# Crystals that contain cobalt compared by mean nearest-neighbour distance, maximum atomic spin moment and density

For 16 crystals that contain cobalt we calculated the mean nearest-neighbour distance, maximum atomic spin moment and density with PBE, running VASP 6.6.1, and the results are summarised below. The mean atomic mass follows from the formula alone and needs no calculation.

```
crystal             mean nearest-neighbour distance (Å)  mean atomic mass (u)  max. spin moment of an atom (μB)  density (g/cm³)
MnCoNi6 (P4/mmm)                                   2.49                    58                              3.37             8.66
Al6CoNi5 (P2/m)                                    2.49                    43                              0.34             5.92
CoAg (P4/mmm)                                      2.68                    83                              1.85             9.54
La2MnCoO6 (R-3)                                    2.04                    49                              2.87             6.86
VCo2NiSi2 (Pmc2_1)                                 2.30                    47                              0.90             6.65
CoPd (P4/mmm)                                      2.66                    83                              1.91            10.33
YCo4Ni (P-6m2)                                     2.50                    64                              1.51             7.73
Co7Cu (Cmm2)                                       2.47                    60                              1.64             9.01
Fe3Co7 (P3m1)                                      2.47                    58                              2.41             8.67
Ta4Co7Ge6 (Im-3m)                                  2.49                    92                              0.63            11.31
Co3PtSi4 (P4mm)                                    2.33                    61                              0.66             8.19
Mg2Co3HgO6 (P3m1)                                  2.07                    43                              2.67             6.74
Co6WMo (P-6m2)                                     2.50                    79                              0.38            11.41
CoNiRu2 (P3m1)                                     2.53                    80                              1.54            10.57
MnFeCoNi (P4mm)                                    2.47                    57                              3.33             7.98
InFeCo4NiSb (R3m)                                  2.53                    73                              2.86             9.22
```

In most cases a crystal with a larger mean nearest-neighbour distance also has a higher mean atomic mass. One exception is Al6CoNi5, whose mean nearest-neighbour distance of 2.49 Å is larger than the 2.33 Å of Co3PtSi4, whilst its mean atomic mass, 43 u, is lower than 61 u. A second case of this kind involves InFeCo4NiSb and Ta4Co7Ge6: with a mean nearest-neighbour distance of 2.53 Å against 2.49 Å, InFeCo4NiSb has the larger mean nearest-neighbour distance of the two, but a mean atomic mass of 73 u, which is lower than the 92 u found for Ta4Co7Ge6.